### A table of volume per atom, maximum atomic spin moment, longitudinal speed of sound and band gap for crystals that contain oxygen

This table collects calculated values for 6 crystals that contain oxygen. The properties shown are volume per atom, maximum atomic spin moment, longitudinal speed of sound and band gap, and every value comes from PBEsol calculations in the unnamed plane-wave code.

| crystal | structure | volume per atom (Å³) | max. spin moment of an atom (μB) | longitudinal speed of sound (km/s) | band gap (eV) |
|---|---|---|---|---|---|
| GdYSc2O6 | Pmn2_1 | 12.175 | 6.8 | 7.0 | 3.4 |
| ZnCr2O4 | I4_1/amd | 10.085 | 2.3 | 7.2 | 1.2 |
| NiO | R-3m | 8.740 | 1.3 | 6.8 | 0.7 |
| La2MnCoO6 | R-3 | 11.291 | 2.6 | 5.9 | 0.0 |
| Ba2FePbO6 | Fm-3m | 13.687 | 2.6 | 5.5 | 0.0 |
| Ba2TiFeO6 | P4/mmm | 12.111 | 2.6 | 6.9 | 0.0 |

There is a tendency in the table: where the band gap is larger, the longitudinal speed of sound is usually higher as well. It is a tendency, not a strict law, so some crystals may not follow it. One exception is given by GdYSc2O6 and ZnCr2O4, with values of band gap of 3.4 eV and 1.2 eV and values of longitudinal speed of sound of 7.0 km/s and 7.2 km/s. Here the crystal with the larger band gap, GdYSc2O6, has the lower longitudinal speed of sound.